# Work function and density of states near the Fermi level of films that contain carbon

For 11 films that contain carbon, the work function and density of states near the Fermi level were calculated with optB88-vdW in CP2K and are given in the table. Before these calculations, each structure was relaxed with r2SCAN.

| crystal | crystal structure | film | work function (eV) | DOS within 0.2 eV of the Fermi level (states/eV per atom) |
|---|---|---|---|---|
| TaSiC2(11-20) | R3m | 4.8 Å | 4.72 | 0.275 |
| Hf3Ti2C5(010) | Immm | 9.0 Å | 4.39 | 0.167 |
| HfNb2MoC4(010) | C2/m | 6.3 Å | 4.22 | 0.443 |
| TiTaCN(11-20) | R3m | 4.6 Å | 4.16 | 0.511 |
| NbC(001) | rock salt | 8.9 Å | 4.05 | 0.385 |
| TiNbC2(110) | P4/mmm | 6.6 Å | 4.04 | 0.249 |
| ZrNbC2(11-20) | R-3m | 9.6 Å | 3.74 | 0.390 |
| Zr2CN(11-20) | R-3m | 4.9 Å | 3.62 | 0.436 |
| Nb2C(100) | Pnma | 16.3 Å | 3.46 | 0.583 |
| HfTiCN(110) | P4/mmm | 8.8 Å | 3.38 | 0.240 |
| Zr2NbCN2(010) | Imm2 | 6.8 Å | 3.18 | 0.303 |

Density of states near the Fermi level ranges from 0.167 states/eV per atom for Hf3Ti2C5(010) to 0.583 states/eV per atom for Nb2C(100). Sorting by work function gives no recognisable order in density of states near the Fermi level. The mean density of states near the Fermi level is 0.292 states/eV per atom among the 4 crystals that contain titanium and 0.402 states/eV per atom among the rest.